Below, mean nearest-neighbour distance and effective hole mass for 10 crystals that contain magnesium. All of it was calculated in GPAW 26.7.0 at the PBE level.

```
crystal,structure,mean nearest-neighbour distance (Å),hole mass (mₑ)
Mg2SiGeN4,Pc,1.86,1.689
MgPb2SeS2,P3m1,2.85,0.220
MgZn6CdO8,Cm,2.01,0.496
MgZn3Sn2Se3S3,P31m,2.50,0.508
Mg2Zn3CdO6,C2,2.01,0.662
CaMgH4,P2_1/m,2.02,1.052
MgSnO3,R3m,2.01,1.474
MgGeO3,C2/c,1.83,2.162
MgZn2Cd3O6,Cm,2.06,0.306
Mg4Si3GeN8,P1,1.85,1.595
```

Effective hole mass and mean nearest-neighbour distance roughly move against each other: where the effective hole mass is larger, the mean nearest-neighbour distance is mostly smaller. The trend fails for CaMgH4 and MgZn6CdO8. CaMgH4 leads in effective hole mass, 1.052 mₑ to 0.496 mₑ, and yet its mean nearest-neighbour distance of 2.02 Å is larger than the 2.01 Å of MgZn6CdO8. The mean nearest-neighbour distance spans from MgGeO3, at 1.83 Å, to MgPb2SeS2, at 2.85 Å.

These results do not settle whether every crystal here can be made. Some of them are only known on paper.